# Results for point defects in crystals that contain oxygen: distance to the site's neighbours, maximum atomic spin moment, gap between filled and empty levels and change in volume per atom

Below are distance to the site's neighbours, maximum atomic spin moment, gap between filled and empty levels and change in volume per atom for 15 point defects in crystals that contain oxygen, as obtained from calculations with r2SCAN in the unnamed plane-wave code.

| crystal | crystal structure | defect | mean distance to neighbours (Å) | max. spin moment of an atom (μB) | gap between filled and empty levels (eV) | change in volume (%) |
|---|---|---|---|---|---|---|
| In2O3 | R-3c | Fe-doped, cell of 40 atoms | 2.09 | 4.040 | 1.36 | -1.3 |
| GeO2 | P3_121 | 11.1% Ni | 1.79 | 2.096 | 0.52 | 0.2 |
| BaNi2As2O8 | R-3 | Ir-doped, cell of 52 atoms | 1.86 | 1.691 | 1.04 | 0.5 |
| Bi2SeO2 | I4/mmm | 10% Ru | 2.61 | 0.980 | 0.00 | 0.7 |
| La2MgHfO6 | P2_1/c | 4.17% N | 2.33 | 0.686 | 1.24 | 0.5 |
| Mg2ZrO4 | I-42d | 12.5% N | 2.05 | 0.638 | 1.51 | 2.5 |
| YScSi2O7 | C2 | Ga-doped, cell of 33 atoms | 1.82 | 0.607 | 0.49 | 2.2 |
| HfW2O8 | P-3m1 | Ta-doped, cell of 33 atoms | 1.85 | 0.592 | 0.00 | 0.6 |
| ZrO2 | P2_1/c | Au-doped, cell of 24 atoms | 2.22 | 0.353 | 0.82 | 0.4 |
| CaGe2O5 | Pbam | Ga-doped, cell of 32 atoms | 1.92 | 0.240 | 0.14 | 1.0 |
| MgMoO4 | C2/m | In-doped, cell of 24 atoms | 2.14 | 0.227 | 0.00 | 3.2 |
| Ta2O5 | Cmmm | 10% H | 1.92 | 0.175 | 0.00 | -0.2 |
| CaWO4 | I4_1/a | Ta-doped, cell of 24 atoms | 1.87 | 0.156 | 0.00 | -0.3 |
| TiZnO3 | R-3 | Ga-doped, cell of 40 atoms | 2.02 | 0.112 | 0.00 | -0.3 |
| BaTiO3 | R3m | Rb-doped, cell of 45 atoms | 2.89 | 0.044 | 0.00 | 0.0 |

Mean gap between filled and empty levels: 0.92 eV for the 3 crystals that contain magnesium, 0.36 eV for the remaining ones. Gap between filled and empty levels and maximum atomic spin moment tend to move together here. Crystals with a larger gap between filled and empty levels mostly show a larger maximum atomic spin moment. Compared with Bi2SeO2 with 10% Ru, Au-doped ZrO2 has a larger gap between filled and empty levels (0.82 eV against 0.00 eV) but a smaller maximum atomic spin moment (0.353 μB against 0.980 μB), contrary to the tendency. Likewise, Mg2ZrO4 with 12.5% N has a larger gap between filled and empty levels than GeO2 with 11.1% Ni (1.51 eV against 0.52 eV) and yet a maximum atomic spin moment that is smaller (0.638 μB against 2.096 μB).